For 12 films with (001) faces that contain sulfur I calculated the mean nearest-neighbour distance and band gap with r2SCAN, using the unnamed code, and collected the results below.

| crystal | crystal structure | film | mean nearest-neighbour distance (Å) | band gap (eV) |
|---|---|---|---|---|
| PbS(001) | rock salt | 8.9 Å | 2.8783 | 1.3 |
| LuScS2(001) | – | 11 Å, Sc at the surface | 2.6055 | 0.0 |
| NbPS(001) | Immm | 12.0 Å | 2.4635 | 0.0 |
| TaInSe2S2(001) | P2_1/c | 6.3 Å | 2.4129 | 1.0 |
| NiSbS(001) | P2_13 | 5.9 Å | 2.3419 | 0.0 |
| BaTiS4(001) | C2/c | 8.3 Å | 2.3182 | 1.6 |
| Bi2SO2(001) | Pnnm | 7.6 Å | 2.2690 | 2.0 |
| CoMo2S4(001) | C2/m | 10.8 Å | 2.2654 | 0.0 |
| LiCu4As3S4(001) | – | 11 Å, Li at the surface | 2.2298 | 0.2 |
| RuS2(001) | Pa-3 | 5.6 Å | 2.2048 | 1.1 |
| CuAsS(001) | Pnma | 8.0 Å | 2.1995 | 0.0 |
| CaSO4(001) | Cmcm | 10.5 Å | 1.6181 | 6.3 |

The mean nearest-neighbour distance runs from 1.6181 Å for CaSO4(001) up to 2.8783 Å for PbS(001). I don't see any clear relation between band gap and mean nearest-neighbour distance in this table.